Computed density and band gap of crystals that contain caesium

Listed below are 10 crystals that contain caesium together with their density and band gap. These quantities were computed with PBEsol, and the calculations were run in SIESTA 5.4.2.

```
crystal     structure  density (g/cm³)  band gap (eV)
Cs4Ba3Na5        Amm2             2.56           0.00
CsRbGe2Cl6         Pm             3.25           3.53
Cs2GeCl6        Fm-3m             3.50           1.81
Cs2SiF6         Fm-3m             4.13           7.48
Cs2GeF6         Fm-3m             4.37           6.14
Cs2NaYF6        Fm-3m             4.50           7.11
Cs2PbClF6       Fm-3m             4.70           0.00
Cs2PdBr6        Fm-3m             4.92           0.35
Cs2NaInF6       Fm-3m             4.94           5.31
CsAu        CsCl type             7.77           0.77
```

In the present set, the density offers no clear indication of the band gap. The density ranges from 2.56 g/cm³ for Cs4Ba3Na5 to 7.77 g/cm³ for CsAu.